### Effective hole mass and Young's modulus computed for a set of crystals of space group C2/m

The table lists effective hole mass and Young's modulus for 11 crystals of space group C2/m, calculated with PBEsol in the unnamed code.

```
crystal     hole mass (mₑ)  Young's modulus (GPa)
Mg6Se5S                0.4                  111.6
YGaO3                  2.4                  145.3
Sc3Al2GaN6             0.3                  390.0
Sc2Se3                 0.6                   71.0
Cd5PbS6                0.5                   89.3
Ca2Mg4Te5S             0.3                   72.2
Na2Al3AgO6             1.1                  182.0
Ca2Ti2MnO8             3.1                  150.3
CaMgSe2                0.4                   34.2
Cs3LaLu2S6             0.6                   65.2
Ca3ZrHf2N6             0.4                  326.8
```

Averaged over the 3 crystals that contain oxygen, the effective hole mass is 2.2 mₑ, while the remaining crystals average 0.4 mₑ. Knowing the effective hole mass of a crystal in this set says little about its Young's modulus.